Results for crystals that contain manganese: net spin moments per atom

The table gives net spin moments per atom of 16 crystals that contain manganese. These are calculated values, obtained with PBEsol in GPAW. Geometry relaxation was done with a different method, PBE, before these calculations. Note on the mass column: it is taken from the formula and was not calculated.

\begin{tabular}{lrr}
\hline
crystal & mean atomic mass (u) & net moment per atom (μB) \\
\hline
Mn6GePb (P4/mmm) & 76.2 & 1.772 \\
MnFeNiPt (Pmmm) & 91.1 & 1.771 \\
Mn2O3 (Ia-3) & 31.6 & 1.600 \\
MnSb (NiAs type) & 88.3 & 1.586 \\
Mn2NCl (R-3m) & 39.8 & 1.362 \\
MnCdTe2 (I-42d) & 105.6 & 1.248 \\
MnFe2Pt9 (P4/mmm) & 160.2 & 1.066 \\
MnCd3S4 (Amm2) & 65.1 & 0.625 \\
MnIn4Au (I422) & 118.5 & 0.560 \\
MnHg2ReO6 (Fm-3m) & 73.8 & 0.390 \\
MnFePt2 (I-4m2) & 125.2 & 0.120 \\
MnFeB8 (P2/m) & 19.7 & 0.046 \\
Mn2PBr (R-3m) & 55.2 & 0.000 \\
MnFeNi (Fmm2) & 56.5 & 0.000 \\
MnCuO2 (P-1) & 37.6 & 0.000 \\
MnAu (CsCl type) & 126.0 & 0.000 \\
\hline
\end{tabular}

The net spin moment per atom does not follow the mean atomic mass in any clear way in this set.